Here are calculated lattice parameter a and maximum zone-centre phonon frequency without LO shift for 8 crystals with the half-Heusler structure. The calculations were done with LDA in Quantum ESPRESSO.

| crystal | a (Å) | max. phonon at Γ, no LO shift (cm⁻¹) |
|---|---|---|
| PbClF | 6.4045 | 211 |
| NbCoSb | 5.8579 | 237 |
| BaMgGe | 7.1553 | 180 |
| AlCuIr | 5.5830 | 287 |
| ScCuSn | 6.0697 | 241 |
| PdPtSi | 5.6247 | 339 |
| MgHF | 4.7988 | 1045 |
| BaClF | 6.7122 | 219 |

On the whole, maximum zone-centre phonon frequency without LO shift falls as lattice parameter a rises in this table, with some exceptions. One exception is ScCuSn: its lattice parameter a is larger than that of NbCoSb (6.0697 Å against 5.8579 Å), yet its maximum zone-centre phonon frequency without LO shift is higher (241 cm⁻¹ against 237 cm⁻¹). The largest lattice parameter a in the table belongs to BaMgGe (7.1553 Å), the smallest to MgHF (4.7988 Å).